The table below lists the maximum lasting d-shell moment and maximum instantaneous d-shell moment of 16 crystals that contain tin, calculated with PBEsol+DMFT in w2dynamics. With PBEsol, the crystal structures had been relaxed prior to the calculations reported here. The DMFT results are for the paramagnetic state at 600 K.

| crystal | max. lasting moment of a d shell (μB) | max. instantaneous moment of a d shell (μB) |
|---|---|---|
| Sc2CoSn (P4/mmm) | 0.44 | 1.47 |
| PdSnCl6 (R-3) | 1.17 | 1.40 |
| Mn3Ge2Sn (P6/mmm) | 1.81 | 2.53 |
| PdSnF6 (R-3) | 1.83 | 1.87 |
| Mn3Sn (P6_3/mmc) | 2.04 | 2.70 |
| MnSn (P6/mmm) | 2.27 | 2.81 |
| FeRu2Sn3 (Imma) | 2.53 | 2.72 |
| MnCoSn2 (Imm2) | 2.65 | 2.99 |
| Mn4Co2SiSn (P-4m2) | 3.08 | 3.33 |
| MnNiSn (P6_3/mmc) | 3.23 | 3.44 |
| MnNi6Sn (P4/mmm) | 3.37 | 3.57 |
| MnCo2Sn (Heusler) | 3.52 | 3.67 |
| TiMnCo4Sn2 (P4/mmm) | 3.55 | 3.70 |
| BaMn2Sn2 (I4/mmm) | 3.56 | 3.69 |
| MnAg4Sn (R3m) | 4.00 | 4.05 |
| MnCu2SnS4 (I-4) | 4.37 | 4.43 |

Of all entries, MnCu2SnS4 has the largest maximum instantaneous d-shell moment (4.43 μB) and PdSnCl6 the smallest (1.40 μB). On the whole, the maximum instantaneous d-shell moment follows the maximum lasting d-shell moment, with a larger maximum lasting d-shell moment usually accompanied by a larger maximum instantaneous d-shell moment.

Compared with Sc2CoSn, PdSnCl6 has the larger maximum lasting d-shell moment (1.17 μB against 0.44 μB), but its maximum instantaneous d-shell moment, 1.40 μB, is smaller than the 1.47 μB of Sc2CoSn. The 12 crystals that contain manganese have a mean maximum instantaneous d-shell moment of 3.41 μB, while the others average 1.86 μB.